The table below lists 14 films that contain tellurium with their band gap and mean nearest-neighbour distance, all of them calculated with PBEsol in Quantum ESPRESSO.

| crystal | crystal structure | film | band gap (eV) | mean nearest-neighbour distance (Å) |
|---|---|---|---|---|
| GeSnTe2(100) | – | 12 Å, Sn at the surface | 0.000 | 2.89 |
| HgTe(100) | I-4m2 | 8.8 Å | 0.000 | 2.97 |
| PtTeS(11-20) | P3m1 | 5.8 Å | 0.000 | 2.43 |
| GeSb2Te4(10-11) | R-3m | 11.0 Å | 0.000 | 2.85 |
| Hg2TeSe(010) | Pmc2_1 | 7.7 Å | 0.401 | 2.67 |
| CdAg2SiTe4(100) | I-42m | 15.7 Å | 0.803 | 2.61 |
| Be2Cd3TeS4(100) | I-4m2 | 3.9 Å | 1.287 | 2.22 |
| Cd3HgTe4(010) | Cm | 9.2 Å | 1.359 | 2.77 |
| MgZn2Cd2Te5(010) | Imm2 | 6.7 Å | 1.476 | 2.68 |
| Pb2TeS(010) | C2/m | 4.4 Å | 1.487 | 2.77 |
| MgZn2Te2Se(010) | Imm2 | 8.6 Å | 1.497 | 2.54 |
| CsInTe3(010) | P2_1/c | 6.6 Å | 1.580 | 2.98 |
| Zn2TeSe(11-20) | R3m | 6.2 Å | 1.616 | 2.45 |
| MgZnTe2(11-20) | R3m | 11.0 Å | 1.919 | 2.65 |

In this table the mean nearest-neighbour distance and the band gap don't show any clear relation to each other. Hg2TeSe(010) and MgZn2Cd2Te5(010) have nearly the same mean nearest-neighbour distance, 2.67 Å and 2.68 Å, yet their band gaps are clearly apart, at 0.401 eV and 1.476 eV. Of all the crystals here, the mean nearest-neighbour distance is largest for CsInTe3(010) (2.98 Å) and smallest for Be2Cd3TeS4(100) (2.22 Å).